Calculated values of density of states near the Fermi level, formation energy and basal-plane Drude plasma energy across crystals that contain titanium

This data set lists the density of states near the Fermi level, formation energy and basal-plane Drude plasma energy of 9 crystals that contain titanium, all calculated with r2SCAN in the unnamed code.

```
crystal           DOS within 0.2 eV of the Fermi level (states/eV per atom)  formation energy (eV/atom)  basal-plane Drude plasma energy (eV)
YTiGe (P4/nmm)                                                         0.92                      -0.796                                 2.786
Ti2Ta2CN (P3m1)                                                        0.60                      -1.000                                 2.875
TiAlWMo (P4mm)                                                         0.50                      -0.220                                 3.507
Ti2AlRu (P3m1)                                                         0.78                      -0.274                                 4.255
Ti2W2SiGe (P4mm)                                                       0.64                      -0.373                                 4.720
TiTaSi (P4/nmm)                                                        0.55                      -0.546                                 4.783
TiCuW (P4/nmm)                                                         0.48                      -0.131                                 4.867
Ti2CN (R-3m)                                                           0.32                      -1.535                                 6.397
HfTiNbN3 (I4mm)                                                        0.32                      -1.658                                 8.599
```

Looking at the basal-plane Drude plasma energy and the density of states near the Fermi level side by side, one tends to fall as the other rises: a higher basal-plane Drude plasma energy mostly comes with a lower density of states near the Fermi level. One departure from this trend is Ti2AlRu: its basal-plane Drude plasma energy of 4.255 eV is higher than that of Ti2Ta2CN (2.875 eV), yet its density of states near the Fermi level, 0.78 states/eV per atom, is higher than the 0.60 states/eV per atom of Ti2Ta2CN. It should be kept in mind that calculations like these cannot tell whether all of the crystals can be made, and some of them have so far existed only on paper.